### Crystals of space group I4/mmm: densities of states near the Fermi level

For 17 crystals of space group I4/mmm, densities of states near the Fermi level were calculated with GPAW at the MS2 level, and the results are collected below. Relaxation of the structures had been done with PBE before this step. The mean atomic mass is not a calculated result but follows from the formula.

| crystal | DOS within 0.2 eV of the Fermi level (states/eV per atom) | mean atomic mass (u) |
|---|---|---|
| LaMn2Si2 | 0.56 | 61.0 |
| LaPd2Si2 | 0.52 | 81.6 |
| In | 0.46 | 114.8 |
| LaCo2Ge2 | 0.45 | 80.4 |
| MgIn3 | 0.43 | 92.2 |
| BaGa2B2 | 0.43 | 59.7 |
| LaCo2B2 | 0.41 | 55.7 |
| BaZn2B2 | 0.41 | 57.9 |
| YAg2 | 0.40 | 101.5 |
| YC2 | 0.40 | 37.6 |
| YAu2 | 0.36 | 160.9 |
| WGe2 | 0.29 | 109.7 |
| CaAu2Si2 | 0.27 | 98.0 |
| ZrAl3 | 0.26 | 43.0 |
| LaAu2Si2 | 0.26 | 117.8 |
| BaRh2B2 | 0.23 | 73.0 |
| YAu2Si2 | 0.23 | 107.8 |

In this table, density of states near the Fermi level and mean atomic mass show no clear relation to each other. Of the crystals listed, 4 contain gold. Their mean density of states near the Fermi level is 0.28 states/eV per atom, while the remaining ones average 0.40 states/eV per atom.